**Young's modulus, phonon-limited resistivity at 300 K and elastic constant C12 in a set of crystals that contain carbon**

This section reports calculated values of the Young's modulus, phonon-limited resistivity at 300 K and elastic constant C12 for 11 crystals that contain carbon. All calculations were carried out in the unnamed plane-wave code at the r2SCAN level.

| crystal | Young's modulus (GPa) | resistivity from phonons at 300 K (μΩ cm) | C12 (GPa) |
|---|---|---|---|
| Ti3AlC2 (P6_3/mmc) | 326 | 16.9 | 80.09 |
| ZrC (rock salt) | 413 | 18.1 | 109.30 |
| TaVC2 (P-3m1) | 460 | 30.9 | 111.64 |
| Ti2C (Fd-3m) | 206 | 27.6 | 120.11 |
| VWC2 (P-3m1) | 532 | 31.1 | 128.24 |
| ZrTiC2 (P4/mmm) | 424 | 25.9 | 129.30 |
| TiNb2C3 (P-3m1) | 508 | 22.9 | 146.64 |
| ZrHfCN (P3m1) | 377 | 29.4 | 155.43 |
| Ti2NbCN2 (P3m1) | 477 | 31.7 | 156.42 |
| VWC2 (P-6m2) | 503 | 67.7 | 212.80 |
| TaMoC2 (P-6m2) | 479 | 37.5 | 216.86 |

Crystals with a higher phonon-limited resistivity at 300 K tend to have a higher elastic constant C12 as well, although the relation is not strict. Against this tendency, TaVC2 has a higher phonon-limited resistivity at 300 K than TiNb2C3 (30.9 μΩ cm and 22.9 μΩ cm) but a lower elastic constant C12 (111.64 GPa and 146.64 GPa). The highest phonon-limited resistivity at 300 K in the table belongs to VWC2 (P-6m2) (67.7 μΩ cm), whereas the lowest phonon-limited resistivity at 300 K is found for Ti3AlC2 (16.9 μΩ cm).